# Calculated mean nearest-neighbour distance and minimum direct gap for crystals that contain nitrogen

In this section we compare 12 crystals that contain nitrogen. With vdW-DF3-opt1 in Quantum ESPRESSO, we calculate their mean nearest-neighbour distance and minimum direct gap, which the table lists. The mean atomic mass does not come from the calculations. It follows directly from the chemical formula. These calculations cannot tell whether every crystal here can actually be made. Some exist only on paper.

| crystal | mean nearest-neighbour distance (Å) | mean atomic mass (u) | minimum direct gap (eV) |
|---|---|---|---|
| H5C5N3O (P-1) | 1.16 | 9 | 2.193 |
| Mg2PN3 (Cmc2_1) | 1.79 | 20 | 4.461 |
| ZnAlNO (Pmc2_1) | 1.87 | 31 | 2.342 |
| Mg2AsN3 (Cmc2_1) | 1.90 | 28 | 2.663 |
| ZnGaNO (Pmc2_1) | 1.92 | 41 | 1.187 |
| GaN (wurtzite) | 1.95 | 42 | 1.779 |
| InAlN2 (Pmc2_1) | 1.96 | 42 | 1.335 |
| Mg2SbN3 (Cmc2_1) | 2.02 | 35 | 1.426 |
| ZrZnN2 (P3m1) | 2.03 | 46 | 2.643 |
| MgZrN2 (P3m1) | 2.08 | 36 | 2.929 |
| GaN (NiAs type) | 2.14 | 42 | 1.493 |
| ZrCdN2 (P3m1) | 2.19 | 58 | 1.258 |

Of all the crystals here, ZrCdN2 shows the largest mean nearest-neighbour distance, at 2.19 Å, while H5C5N3O shows the smallest mean nearest-neighbour distance, at 1.16 Å. Most crystals follow one pattern here: the higher the mean atomic mass, the larger the mean nearest-neighbour distance. The trend breaks for GaN (wurtzite) and MgZrN2. Although the mean atomic mass of GaN (wurtzite) is higher (42 u, compared with 36 u for MgZrN2), the mean nearest-neighbour distance of GaN (wurtzite) is smaller (1.95 Å, compared with 2.08 Å). We find a further exception in ZnGaNO and Mg2SbN3. Although ZnGaNO has the higher mean atomic mass (41 u for ZnGaNO, 35 u for Mg2SbN3), its mean nearest-neighbour distance of 1.92 Å is smaller than the 2.02 Å of Mg2SbN3. The mean nearest-neighbour distance climbs steadily through the series Mg2PN3 1.79 Å, Mg2AsN3 1.90 Å, Mg2SbN3 2.02 Å, in which one element moves down its group.